This data set lists the surface energy and mean nearest-neighbour distance of 7 films that contain aluminium, all calculated with PET-OMAD-S in UPET 0.3.1.

```
crystal           crystal structure    film  surface energy (J/m²)  mean nearest-neighbour distance (Å)
HfAl3(111)               Cu3Au type   7.0 Å                    1.2                                 2.82
Al2Ru(100)                   I4/mmm  15.6 Å                    2.5                                 2.56
AlGaSbP(11-20)                  R3m   4.1 Å                    0.6                                 2.38
Al3InBAs5(11-20)                R3m   3.9 Å                    0.5                                 2.31
Sc4AlN5(100)                   C2/m  18.0 Å                    3.4                                 2.11
Y3AlO6(010)                      Cm   3.5 Å                    0.9                                 1.97
LiAlO2(11-20)                  R-3m   8.4 Å                    2.2                                 1.88
```

In this table, the surface energy and the mean nearest-neighbour distance show no clear relation to each other. The mean nearest-neighbour distance is largest for HfAl3(111), with 2.82 Å, and smallest for LiAlO2(11-20), with 1.88 Å.